# A table of band gaps for crystals of space group P-43m

Collected here are the band gaps of 6 crystals of space group P-43m, as obtained from evGW0@PBEsol calculations in VASP 6.6.1. Structural relaxation had already been done with r2SCAN, and the calculations use those structures. Derived from the formula alone, the mean atomic mass is not a calculated result.

| crystal | band gap (eV) | mean atomic mass (u) |
|---|---|---|
| Al3GaSb4 | 1.09 | 79.7 |
| GaAl3As4 | 1.94 | 56.3 |
| MgBe3Se4 | 3.85 | 45.9 |
| Mg3BeSe4 | 4.16 | 49.7 |
| GaAl3N4 | 4.98 | 25.8 |
| CuBC4N4 | 5.78 | 17.8 |

Of all the entries, CuBC4N4 reaches the largest band gap and Al3GaSb4 the smallest band gap, at 5.78 eV and 1.09 eV respectively. A tendency can be seen for the band gap to be smaller in crystals whose mean atomic mass is higher. Compared with MgBe3Se4, Mg3BeSe4 has the higher mean atomic mass (49.7 u against 45.9 u). Even so, its band gap is larger: 4.16 eV against 3.85 eV. The 3 crystals that contain gallium have a mean band gap of 2.67 eV, the others one of 4.60 eV.